**Crystals that contain gallium: mean nearest-neighbour distance and maximum zone-centre phonon frequency without LO shift**

Calculations with GFN1-xTB in tblite 0.8.0 supplied the mean nearest-neighbour distance and maximum zone-centre phonon frequency without LO shift shown for the 12 crystals that contain gallium in this table. The mean atomic mass needs no calculation of this kind, since it is fixed by the formula of each crystal. These results say nothing about whether each crystal can be made, and some of the structures exist only on paper.

| crystal | structure | mean nearest-neighbour distance (Å) | mean atomic mass (u) | max. phonon at Γ, no LO shift (cm⁻¹) |
|---|---|---|---|---|
| GaInAs2 | P3m1 | 2.5160 | 83.6 | 253.68 |
| Ga3In2As5 | Imm2 | 2.4723 | 81.3 | 256.03 |
| Ga4SbAs2P | Amm2 | 2.4837 | 72.7 | 283.70 |
| Ga4SbAs2P | Cm | 2.4826 | 72.7 | 301.48 |
| Ga4SbAs2P3 | Cm | 2.4540 | 64.3 | 340.93 |
| Ga7As3P4 | R3m | 2.4501 | 59.8 | 335.98 |
| AlGa3SbP3 | Amm2 | 2.4222 | 56.4 | 406.16 |
| Al2GaIn2P5 | C2 | 2.4175 | 50.8 | 400.45 |
| Al6GaAs6N | Cm | 2.2857 | 49.7 | 495.01 |
| YGa5N6 | Cm | 1.9741 | 43.5 | 593.77 |
| Ga8GeSnO16 | P-1 | 1.8600 | 38.7 | 639.27 |
| Al3Ga3P5N | Pmm2 | 2.3409 | 38.2 | 425.94 |

No crystal here exceeds GaInAs2 in mean nearest-neighbour distance, and none falls below Ga8GeSnO16, whose value of 1.8600 Å compares with 2.5160 Å for GaInAs2. Sorting the table by maximum zone-centre phonon frequency without LO shift shows the mean nearest-neighbour distance changing in the opposite direction in most cases, if not in all. Among the crystals that break the pattern are Ga4SbAs2P (Amm2) and Ga3In2As5, where a higher maximum zone-centre phonon frequency without LO shift for Ga4SbAs2P (Amm2) (283.70 cm⁻¹ against 256.03 cm⁻¹) goes with a larger mean nearest-neighbour distance (2.4837 Å against 2.4723 Å).